### Results for crystals of four elements: band gap and effective hole mass

For 18 crystals of four elements, the band gap and effective hole mass were calculated with r2SCAN, using VASP, and are collected in the following table. The crystal structures had been relaxed with PBE before these calculations were made.

| crystal | structure | band gap (eV) | hole mass (mₑ) |
|---|---|---|---|
| ScNbGe2O6 | Amm2 | 3.317 | 0.89 |
| Al3GaIn2Sb6 | C2 | 0.764 | 0.11 |
| NaLiTa2O6 | R3 | 3.782 | 2.55 |
| Sn4PbTe4S | R3m | 0.317 | 0.16 |
| Sc3BiSe2O4 | Amm2 | 1.272 | 0.72 |
| Lu2AlGaO6 | C2/m | 4.042 | 2.59 |
| TaAlPb2O6 | Pmm2 | 1.943 | 0.53 |
| InTl2SbS4 | P-42c | 1.276 | 0.65 |
| LiCdPO4 | I-4 | 3.662 | 3.92 |
| HfCdSi2O7 | C2 | 4.204 | 2.40 |
| KScSn2O6 | Amm2 | 1.508 | 1.64 |
| Al2InP2N | I-4m2 | 0.652 | 0.26 |
| Cd2Hg2SeS3 | Pmm2 | 0.302 | 0.13 |
| NaLiSO4 | P6_3 | 5.462 | 3.18 |
| Cu6Hg3As4S12 | R3 | 0.448 | 0.29 |
| MgCd5Se3S3 | P3m1 | 1.292 | 0.38 |
| Sn4TeSeS6 | Cm | 0.494 | 0.78 |
| TiSnPb2O6 | Fm-3m | 3.024 | 0.85 |

The effective hole mass is largest for LiCdPO4 (3.92 mₑ) and smallest for Al3GaIn2Sb6 (0.11 mₑ). Where the band gap is larger, the effective hole mass is mostly larger too. An exception is seen with MgCd5Se3S3 and Sn4TeSeS6: MgCd5Se3S3 has the larger band gap (1.292 eV against 0.494 eV), yet its effective hole mass (0.38 mₑ) is smaller than that of Sn4TeSeS6 (0.78 mₑ). The mean effective hole mass is 3.22 mₑ among the 3 crystals that contain lithium and 0.83 mₑ among the others. It cannot be concluded from these calculations that all of the crystals can be made. Some of them have so far existed only on paper.